The table lists the calculated effective electron mass and density of 12 crystals that contain copper, obtained with GFN1-xTB in tblite 0.8.0.

```
crystal       structure  electron mass (mₑ)  density (g/cm³)
CuAg3I4            R-3m                0.26            6.704
CuAg3Br4           R-3m                0.50            6.187
CuBr          rock salt                0.23            5.980
Cu2HgI4           I-42m                0.23            5.919
Cu5AgI6              Pm                0.19            5.362
CuI         zinc blende                0.16            5.327
Cd2Cu3AgI8           C2                0.37            5.319
CdCuAgI4            I-4                0.43            5.309
CdCu2I4           I-42m                0.33            5.309
Cd2CuAg3I8           C2                0.48            5.276
Cu3I2Br              Cc                0.21            5.184
Cu2IBr           Pmc2_1                0.23            5.103
```

Across the table, density does not follow effective electron mass in any evident way. The 4 crystals that contain cadmium have a mean effective electron mass of 0.40 mₑ, the others one of 0.25 mₑ. CuI has the smallest effective electron mass (0.16 mₑ), and CuAg3Br4 the largest (0.50 mₑ).

Such calculations leave open whether every one of these crystals can be made, and some are known only on paper.